## The minimum direct gaps of crystals that contain tellurium

We calculated the minimum direct gaps of 13 crystals that contain tellurium. The calculations used LDA and were run in FLEUR. Relaxation of the structures was done earlier, with r2SCAN. The calculations do not give the mean atomic mass. It is derived from the formula of each crystal.

\begin{tabular}{lrrr}
\hline
crystal & structure & minimum direct gap (eV) & mean atomic mass (u) \\
\hline
Be2TeSe & P-4m2 & 1.8 & 56 \\
TeO3 & R-3c & 1.5 & 44 \\
LiAlTe2 & I-42d & 2.3 & 72 \\
Ge3TeSeS & P3m1 & 0.6 & 76 \\
AlGaTe5 & I-4 & 1.4 & 105 \\
Rb2TeBr6 & Fm-3m & 2.1 & 86 \\
MgPb2TeO6 & Fm-3m & 2.6 & 66 \\
SnPb2Te2Se & P-3m1 & 0.3 & 145 \\
Pb3TeSe2 & C2/c & 0.4 & 151 \\
Cd2TeSe & P-4m2 & 0.2 & 108 \\
SrCaTe2 & P4/mmm & 1.5 & 96 \\
HgTe & P3\_221 & 0.8 & 164 \\
Pb6Te5Se & P-3m1 & 0.6 & 163 \\
\hline
\end{tabular}

- As a tendency, the minimum direct gap is smaller in crystals whose mean atomic mass is higher.
- HgTe and Cd2TeSe break the tendency. With 164 u, HgTe has a higher mean atomic mass than Cd2TeSe, which has 108 u. Yet the minimum direct gap of HgTe, 0.8 eV, is larger than that of Cd2TeSe, 0.2 eV.
- The 6 crystals that contain selenium have a mean minimum direct gap of 0.7 eV. The others have a mean of 1.7 eV.
- MgPb2TeO6 has the largest minimum direct gap in the table, 2.6 eV. Cd2TeSe has the smallest, 0.2 eV.